## Density of states near the Fermi level and maximum atomic spin moment for a set of films with (10-10) faces

Calculations with PW91, performed in FLEUR, provide the density of states near the Fermi level and maximum atomic spin moment of the 7 films with (10-10) faces gathered in the following table. Before these calculations, the crystal structures had been relaxed with PBE.

| crystal | crystal structure | film | DOS within 0.2 eV of the Fermi level (states/eV per atom) | max. spin moment of an atom (μB) |
|---|---|---|---|---|
| Nb2MoN3(10-10) | – | 8 Å, Mo at the surface | 0.512 | 0.727 |
| Co(10-10) | hcp | 13.0 Å | 0.938 | 1.841 |
| Fe2Ni(10-10) | – | 10 Å, Fe at the surface | 1.064 | 2.820 |
| Mn2Fe4Ni3(10-10) | – | 10 Å, Mn at the surface | 1.100 | 3.616 |
| FeRu4(10-10) | – | 12 Å, Fe at the surface | 1.182 | 2.671 |
| CoRu4(10-10) | – | 12 Å, Co at the surface | 1.216 | 1.512 |
| Fe4Ni3Ru2(10-10) | – | 10 Å, Ru at the surface | 1.264 | 2.615 |

In terms of maximum atomic spin moment, the table spans from Nb2MoN3(10-10), at 0.727 μB, up to Mn2Fe4Ni3(10-10), at 3.616 μB. There is no evident connection here between the density of states near the Fermi level and the maximum atomic spin moment.